# Crystals of space group Immm that contain palladium, calculated lattice parameter a and lattice parameter b

Calculated lattice parameter a and lattice parameter b of 11 crystals of space group Immm that contain palladium (EAM, LAMMPS).

```
crystal,a (Å),b (Å)
Ni4Pd,2.571,3.5422
Co4Pd,2.597,3.5552
Ni5Pd2,2.606,3.5648
Ni2Pd,2.624,3.5994
Co2Pd,2.633,3.6230
Pd2Pt,2.736,3.8950
Pd3Pt2,2.740,3.9054
PdPt2,2.749,3.9102
AuPd2,2.800,3.9527
Au2Pd3,2.810,3.9578
Ag2Pd,2.823,4.0133
```

The order by lattice parameter a matches the order by lattice parameter b exactly. The largest lattice parameter a belongs to Ag2Pd, at 2.823 Å. The smallest lattice parameter a belongs to Ni4Pd, at 2.571 Å.